**Worked example: band gaps of crystals that contain bismuth**

Using HSE06 as implemented in the unnamed code, the band gaps were calculated for 13 crystals that contain bismuth. The results are shown below. A relaxation with rVV10 preceded these calculations and provided the crystal structures. Unlike the other columns, the mean atomic mass comes straight from the formula and not from the calculations.

| crystal | mean atomic mass (u) | band gap (eV) |
|---|---|---|
| SiPbBi2 (R3m) | 163 | 0.00 |
| GeBi4Te7 (P-3m1) | 150 | 0.75 |
| GeBi2Te4 (R-3m) | 143 | 0.92 |
| SnBiSbTe4 (R3m) | 137 | 0.57 |
| InBiTe2Se (R3m) | 132 | 0.54 |
| GeBiSbTe4 (R3m) | 131 | 0.41 |
| Ga2GeBi2Te7 (P-3m1) | 127 | 0.00 |
| Ga3GeBiTe7 (P3m1) | 115 | 0.00 |
| SnBiSbSe4 (R3m) | 109 | 0.45 |
| GeSnBi4S8 (C2/m) | 92 | 1.03 |
| TaPb2BiO6 (Pmm2) | 90 | 2.25 |
| GeBi3SbS7 (P3m1) | 87 | 1.02 |
| GeBiSbS4 (R3m) | 76 | 0.36 |

For this set, the mean atomic mass and the band gap appear to be unrelated.